**Effective hole mass and minimum direct gap of crystals that contain yttrium**

The effective hole mass and minimum direct gap below were calculated for 15 crystals that contain yttrium with LDA, using CP2K. The structures were relaxed beforehand with PBE, a different method.

```
crystal	structure	hole mass (mₑ)	minimum direct gap (eV)
YSc2N3	Cmcm	0.3	0.42
YSc2GaN4	I4/mmm	0.4	0.45
YGa2N3	P-3m1	0.7	1.16
Y2ScInN4	Cm	0.5	1.26
YSc2Ga2N5	R3m	0.7	1.38
Y2ScInN4	R3m	0.4	1.43
YSc2In2N5	R3m	0.4	1.64
YAl2BN4	P3m1	0.7	1.99
LaYCdO4	I4mm	1.1	2.04
YAlN2	P3m1	2.0	2.41
YAl3B2N6	P3m1	0.8	2.51
LaYZnO4	I4mm	0.7	2.72
LaYSc2O6	P-3m1	1.5	3.08
YScAl2O6	P-3m1	1.2	4.04
LaY3B4O12	R32	1.8	4.49
```

- Of all entries, LaY3B4O12 has the largest minimum direct gap (4.49 eV) and YSc2N3 the smallest minimum direct gap (0.42 eV).
- A larger effective hole mass tends to go with a larger minimum direct gap.
- YGa2N3 and YSc2In2N5 are an exception. With 0.7 mₑ against 0.4 mₑ, YGa2N3 has the larger effective hole mass, yet its minimum direct gap of 1.16 eV is smaller than the 1.64 eV of YSc2In2N5.
- The 5 crystals that contain oxygen have a mean minimum direct gap of 3.27 eV, the others one of 1.46 eV.

These calculations say nothing about whether each crystal can be made, and some of them have only been proposed on paper.